Computed minimum direct gaps of crystals that contain chlorine

Calculated values (PBE0@PBE, GPAW) of the minimum direct gaps are listed for 8 crystals that contain chlorine. The geometries used here come from a relaxation with PBEsol. No calculation is needed for the mean atomic mass, which follows from the formula.

| crystal | structure | minimum direct gap (eV) | mean atomic mass (u) |
|---|---|---|---|
| LiClO4 | Cmcm | 9.05 | 17.7 |
| CsKCl2 | Cmcm | 6.73 | 60.7 |
| NaClF2 | R-3m | 6.08 | 24.1 |
| CsPbCl3 | Pnma | 5.17 | 89.3 |
| Rb2PtCl6 | Fm-3m | 3.99 | 64.3 |
| Mg2PCl | P-6m2 | 2.75 | 28.8 |
| Bi2TeCl2O | P-4m2 | 2.41 | 105.4 |
| Cs2GeSnCl6 | P4/m | 1.88 | 67.0 |

In most cases, the crystal with the larger minimum direct gap has the lower mean atomic mass. Counterexample: CsPbCl3 and Mg2PCl. Minimum direct gap: 5.17 eV and 2.75 eV. Mean atomic mass: 89.3 u and 28.8 u. So CsPbCl3 has the larger minimum direct gap and yet the higher mean atomic mass. Minimum direct gap: maximum 9.05 eV (LiClO4), minimum 1.88 eV (Cs2GeSnCl6).